Crystals of three elements: calculated elastic constant C12, shear modulus and elastic constant C44

The table below lists the elastic constant C12, shear modulus and elastic constant C44 of 9 crystals of three elements. All values were calculated with PBEsol in the unnamed plane-wave code.

```
crystal  structure  C12 (GPa)  shear modulus (GPa)  C44 (GPa)
VW3N4        P-6m2      197.4                210.6     163.92
AlGa2N3     P6_3mc      131.0                110.4      95.08
Ta2PtW      P4/mmm      169.3                 86.2     112.05
ThGeO4    I4_1/amd       61.5                 54.7      52.28
Al5RuW2     P4/mmm      178.1                 76.5      99.30
Nb5WMo4     P4/mmm      155.4                 86.5      65.71
In5BN6        P31m      115.6                 69.2      63.51
Ca4Sb2O     I4/mmm       26.1                 35.3      28.59
NiAg2Sn     P4/nmm       87.8                 31.0      46.01
```

Of the crystals in the table, VW3N4 has the highest elastic constant C44, 163.92 GPa, and Ca4Sb2O has the lowest, 28.59 GPa. When we compare elastic constant C12 and elastic constant C44, we find that the two tend to rise together: a higher elastic constant C12 mostly goes with a higher elastic constant C44.

Not every crystal fits this picture. For Al5RuW2 the elastic constant C12 is 178.1 GPa, which is higher than the 169.3 GPa of Ta2PtW, but for Ta2PtW the elastic constant C44 is 112.05 GPa, and that of Al5RuW2, 99.30 GPa, is lower. If we separate the 4 crystals that contain tungsten from the rest, we find an average elastic constant C44 of 110.24 GPa for this group and 57.09 GPa for the remaining crystals.